The band gaps of crystals with the rutile structure

For 9 crystals with the rutile structure, we calculated the band gaps with PW91, using FLEUR. The results are collected in the table below. We used structures that had previously been relaxed with PBE. We include the mean atomic mass for reference. It is obtained from the formula, not computed.

| crystal | band gap (eV) | mean atomic mass (u) |
|---|---|---|
| MgF2 | 6.86 | 21 |
| TaO2 | 0.00 | 71 |
| SnO2 | 0.63 | 50 |
| MgH2 | 3.75 | 9 |
| SiO2 | 5.06 | 20 |
| GeO2 | 1.17 | 35 |
| Hf2C | 0.00 | 123 |
| Hf2N | 0.00 | 124 |
| Ti2N | 0.00 | 37 |

Crystals with a larger band gap mostly show a lower mean atomic mass, although not every pair need follow this. One departure concerns MgF2 and MgH2. With 6.86 eV, MgF2 has a larger band gap than MgH2 with 3.75 eV, but its mean atomic mass is higher: 21 u compared with 9 u.